Density of states near the Fermi level and density of crystals of two elements

Listed below are the density of states near the Fermi level and density of 17 crystals of two elements. The values were calculated with VASP at the SCAN level. The mean atomic mass column is determined by the formula of each crystal, not by the calculations.

| crystal | structure | mean atomic mass (u) | DOS within 0.2 eV of the Fermi level (states/eV per atom) | density (g/cm³) |
|---|---|---|---|---|
| LaB6 | Pm-3m | 29.11 | 0.12 | 4.760 |
| ZrSi | rock salt | 59.65 | 0.22 | 5.063 |
| TiRu | CsCl type | 74.47 | 0.22 | 8.606 |
| WO2 | rutile | 71.95 | 0.25 | 10.940 |
| NiSi2 | fluorite | 38.29 | 0.28 | 4.908 |
| TaIr3 | Cu3Au type | 189.40 | 0.30 | 22.023 |
| Sn2Pb | antifluorite | 148.21 | 0.44 | 7.327 |
| NbC | NiAs type | 52.46 | 0.44 | 7.660 |
| NbO2 | rutile | 41.63 | 0.46 | 5.745 |
| InS | rock salt | 73.44 | 0.47 | 5.486 |
| WMo2 | CdI2 type | 125.25 | 0.50 | 13.383 |
| GaPb | I-4m2 | 138.46 | 0.51 | 9.136 |
| TiAl | P-3m1 | 37.42 | 0.71 | 3.741 |
| ZnN | zinc blende | 39.69 | 0.74 | 5.692 |
| TiAl | P4/mmm | 37.42 | 0.77 | 3.874 |
| LaMg2 | cubic Laves | 62.51 | 0.80 | 3.721 |
| IrSi | CsCl type | 110.15 | 1.06 | 14.252 |

With 1.06 states/eV per atom, the density of states near the Fermi level of IrSi is the highest in the set. The lowest density of states near the Fermi level, 0.12 states/eV per atom, is calculated for LaB6. The density of states near the Fermi level and the density of the listed crystals do not appear to be correlated in any clear way.